# A computational survey of band gap and ionisation energy in films that contain iodine

The table lists the band gap and ionisation energy of 12 films that contain iodine, calculated at the HSE06@PBE level with GPAW. Structural relaxation preceded the present calculations and was carried out with r2SCAN.

\begin{tabular}{lrrrr}
\hline
crystal & crystal structure & film & band gap (eV) & ionisation energy (eV) \\
\hline
InI(010) & Cmcm & 18.6 Å & 1.921 & 5.0 \\
CsTlICl(110) & P4mm & 6.8 Å & 4.105 & 5.5 \\
Cd2PI(11-20) & P3m1 & 8.7 Å & 2.064 & 5.8 \\
Cs2IBr(110) & P4/mmm & 15.5 Å & 4.575 & 5.8 \\
Rb2ICl(110) & P4/mmm & 11.7 Å & 4.437 & 5.9 \\
Cs2PtI6(111) & Fm-3m & 6.5 Å & 1.809 & 6.1 \\
Cs2ZrI6(111) & Fm-3m & 13.3 Å & 3.146 & 6.2 \\
Rb2SiI5Br(100) & I4mm & 15.8 Å & 1.202 & 6.3 \\
Cs2PdI6(100) & I4/mmm & 9.2 Å & 1.773 & 6.5 \\
CsI3(001) & Pnma & 15.7 Å & 2.773 & 6.6 \\
BiSI(010) & Pnma & 4.2 Å & 3.025 & 6.9 \\
CaI2(001) & Pnnm & 4.5 Å & 5.180 & 7.4 \\
\hline
\end{tabular}

Of all entries, CaI2(001) shows the largest band gap, 5.180 eV, whereas the band gap of Rb2SiI5Br(100), 1.202 eV, is the smallest. The present results reveal no clear association between ionisation energy and band gap.